A comparison of mean nearest-neighbour distance and surface energy across films with (110) faces

Calculations with MEAM, performed in LAMMPS, provide the mean nearest-neighbour distance and surface energy of the 8 films with (110) faces gathered in the following table.

```
crystal	crystal structure	film	mean nearest-neighbour distance (Å)	surface energy (J/m²)
Ir(110)	fcc	6.8 Å	2.714	3.06
AlN(110)	zinc blende	18.6 Å	1.883	1.80
Pt(110)	fcc	4.2 Å	2.632	2.08
NiPt(110)	P4/mmm	9.6 Å	2.592	2.18
Nb(110)	bcc	13.9 Å	2.731	2.27
Co(110)	fcc	6.2 Å	2.411	2.09
NiCu(110)	CsCl type	8.0 Å	2.481	0.98
CuPt(110)	P4mm	7.7 Å	2.568	1.93
```

On the whole, the surface energy is higher where the mean nearest-neighbour distance is larger, although the trend is not strict. An example of an exception is provided by CuPt(110) and Co(110). The mean nearest-neighbour distance is larger for CuPt(110) (2.568 Å) than for Co(110) (2.411 Å), but the surface energy is lower for CuPt(110), at 1.93 J/m² against 2.09 J/m². Among these crystals, Nb(110) has the largest mean nearest-neighbour distance, at 2.731 Å, while AlN(110) has the smallest, at 1.883 Å.